Calculated distance to the site's neighbours and change in volume per atom are given for 8 gallium-doped crystals, using LAK as implemented in VASP 6.6.1.

| crystal | crystal structure | defect | mean distance to neighbours (Å) | change in volume (%) |
|---|---|---|---|---|
| SiGeSnN4 | Pm | Ga-doped, cell of 28 atoms | 1.9110 | 1.1 |
| W3Si5Ge | Fmm2 | Ga-doped, cell of 27 atoms | 2.6704 | 0.7 |
| Pt | fcc | Ga-doped, cell of 27 atoms | 2.7860 | -0.5 |
| ZnAl6 | R-3m | Ga-doped, cell of 28 atoms | 2.8240 | 0.2 |
| Si2GeSn | R3m | Ga-doped, cell of 28 atoms | 2.4364 | -1.9 |
| Cd3Te2Se | C222 | Ga-doped, cell of 24 atoms | 2.8523 | -0.3 |
| ZnCdO2 | P3m1 | Ga-doped, cell of 36 atoms | 1.8832 | -1.9 |
| BSb | zinc blende | Ga-doped, cell of 54 atoms | 2.5183 | 2.1 |

Within this table, change in volume per atom gives little indication of distance to the site's neighbours.